## Calculated maximum zone-centre phonon frequency without LO shift and shear modulus of crystals that contain phosphorus

We calculated the maximum zone-centre phonon frequency without LO shift and shear modulus of 8 crystals that contain phosphorus with PET-MAD-S 1.6+D3(BJ), using UPET 0.3.1, and the results are collected in the following table. Unlike the other columns, the mean atomic mass is determined by the formula alone and is not a result of the calculations.

```
crystal           max. phonon at Γ, no LO shift (cm⁻¹)  shear modulus (GPa)  mean atomic mass (u)
GaB5PN5 (Cm)                                      1414                55.37                  18.7
InBPN (P3m1)                                       900                56.10                  42.7
Al8As5P3 (R3m)                                     466                42.71                  42.7
Al2InP3 (I-4m2)                                    439                40.63                  43.6
Al3SbAsP (Imm2)                                    408                36.91                  51.4
AlIn5P6 (Pm)                                       417                32.27                  65.6
Ga3In2As4P (R3m)                                   358                34.52                  76.9
In6As5P (P3m1)                                     313                26.56                  91.2
```

The shear modulus ranges from 26.56 GPa for In6As5P to 56.10 GPa for InBPN. Crystals with a higher mean atomic mass tend to have a lower shear modulus. An exception is InBPN: its mean atomic mass (42.7 u) is higher than that of GaB5PN5 (18.7 u), yet its shear modulus (56.10 GPa) is higher than that of GaB5PN5 (55.37 GPa). Separating the 4 crystals that contain arsenic from the others gives mean values of the shear modulus of 35.17 GPa and 46.09 GPa, respectively. These results do not imply that all of the crystals can be prepared. Calculations of this kind are silent on that question, and some of the structures are hypothetical.